Crystals of space group Fm-3m that contain calcium: lattice parameter a, transverse speed of sound and longitudinal speed of sound

For 10 crystals of space group Fm-3m that contain calcium we calculated the lattice parameter a, transverse speed of sound and longitudinal speed of sound with PBEsol, using the unnamed plane-wave code, and collected the results in the table below.

```
crystal	a (Å)	transverse speed of sound (km/s)	longitudinal speed of sound (km/s)
CaMnF6	8.08	3.1	6.021
Ca6SiGeN2	9.50	3.8	6.372
Ca6PbBiN2	9.70	3.0	4.815
BaCaTi2O6	7.82	4.7	8.123
SrCaSn2O6	8.08	4.0	6.974
BaCa3	8.89	1.9	3.315
Ca2GaOsO6	7.70	3.6	6.731
Ca2SiGeO6	7.31	5.5	9.210
Ca6SnBiN2	9.68	3.2	5.201
CaSiF6	7.87	3.4	6.489
```

- Ca6PbBiN2 has the largest lattice parameter a in the table, at 9.70 Å. The smallest lattice parameter a belongs to Ca2SiGeO6, at 7.31 Å.
- As a rule, the lattice parameter a is smaller where the longitudinal speed of sound is higher. This is a tendency, not a strict law.
- Compare Ca6SnBiN2 with BaCa3. Although Ca6SnBiN2 has the higher longitudinal speed of sound (5.201 km/s, against 3.315 km/s), its lattice parameter a of 9.68 Å is larger than the 8.89 Å of BaCa3.
- Averaging the lattice parameter a over the 3 crystals that contain nitrogen gives 9.63 Å. The same average over the other crystals gives 7.96 Å.

Not every crystal here is known to be makeable. These calculations cannot show that, and some of the entries exist only on paper.